## The formation energies of crystals of space group Pm that contain oxygen from calculation

We calculated the formation energies of 6 crystals of space group Pm that contain oxygen with PBE+D3(BJ) in CP2K and list the results below. The mean atomic mass is independent of the calculations, being determined by the formula.

| crystal | mean atomic mass (u) | formation energy (eV/atom) |
|---|---|---|
| Al3GaC2O2 | 25.8 | -0.973 |
| AlGaCO | 31.2 | -0.809 |
| AlGa3C2O2 | 36.5 | -0.666 |
| Mg2GeSnO4 | 38.0 | -1.690 |
| CuSnO2 | 53.6 | -0.676 |
| CdSn5O6 | 66.8 | -1.114 |

Among these crystals, the formation energy is highest for AlGa3C2O2 (-0.666 eV/atom) and lowest for Mg2GeSnO4 (-1.690 eV/atom). Across the table, the formation energy varies without evident dependence on the mean atomic mass. Splitting the table into the 3 crystals that contain carbon and the rest gives a mean formation energy of -0.816 eV/atom for the first group and -1.160 eV/atom for the second.